**Table of degrees of spin polarisation near the Fermi level for crystals of space group Fmmm**

Calculated with LDA (VWN) in FLEUR: degrees of spin polarisation near the Fermi level for 6 crystals of space group Fmmm. Geometries come from an earlier relaxation with PBEsol. Mean atomic mass is not a calculated result. It follows from the formula.

```
crystal	degree of spin polarisation (%)	mean atomic mass (u)
Fe2Co	29.65	57
FeCoB	21.35	42
CoRu2	19.00	87
FeNiB	15.52	42
Mn2Co	5.99	56
Fe3Ni2	5.66	57
```

Fe2Co has the highest degree of spin polarisation near the Fermi level at 29.65 %. Fe3Ni2 has the lowest degree of spin polarisation near the Fermi level at 5.66 %. In this set, mean atomic mass does not follow degree of spin polarisation near the Fermi level in any clear way.